The table lists the refractive index at 589 nm and refractive index at 193 nm of 6 crystals that contain magnesium. The values were calculated with r2SCAN (shifted to the r2SCANh gap) in VASP.

| crystal | structure | refractive index at 589 nm | refractive index at 193 nm |
|---|---|---|---|
| MgP4 | P2_1/c | 3.33 | 2.6 |
| Mg2AsP7 | P1 | 3.40 | 2.5 |
| MgAs2P2 | P2_1/c | 3.60 | 2.2 |
| MgAs3P | Pc | 3.78 | 1.9 |
| MgAs4 | P2_1/c | 3.91 | 1.7 |
| MgPbP2 | I-42d | 4.34 | 1.7 |

Crystals with a higher refractive index at 193 nm mostly have a lower refractive index at 589 nm.